### Films that contain oxygen: surface energy and mean nearest-neighbour distance

We look at 8 films that contain oxygen. Their surface energy and mean nearest-neighbour distance were calculated with rigid-ion Morse. The code was LAMMPS 22 Jul 2025.

| crystal | crystal structure | film | surface energy (J/m²) | mean nearest-neighbour distance (Å) |
|---|---|---|---|---|
| MgZnO2(010) | Cmmm | 3.9 Å | 3.03 | 1.9107 |
| Al2O3(100) | Pbcn | 14.2 Å | 2.62 | 1.8058 |
| SnSiO4(010) | Cmmm | 6.4 Å | 1.79 | 1.8059 |
| ZrSiO4(001) | I4_1/a | 5.3 Å | 1.68 | 1.7127 |
| SrCa3O4(11-20) | R-3m | 6.9 Å | 1.31 | 2.3605 |
| MgO(11-20) | wurtzite | 9.9 Å | 1.28 | 1.9611 |
| BaO(110) | rock salt | 5.9 Å | 1.00 | 2.7193 |
| Li2O(111) | antifluorite | 8.0 Å | 0.65 | 1.9932 |

As a rule, a higher surface energy comes with a smaller mean nearest-neighbour distance. The rule is not strict. MgZnO2(010) and ZrSiO4(001) are one exception. The surface energy of MgZnO2(010) is higher (3.03 J/m² against 1.68 J/m²). But its mean nearest-neighbour distance is larger (1.9107 Å against 1.7127 Å). The surface energy ranges from 0.65 J/m² for Li2O(111) to 3.03 J/m² for MgZnO2(010).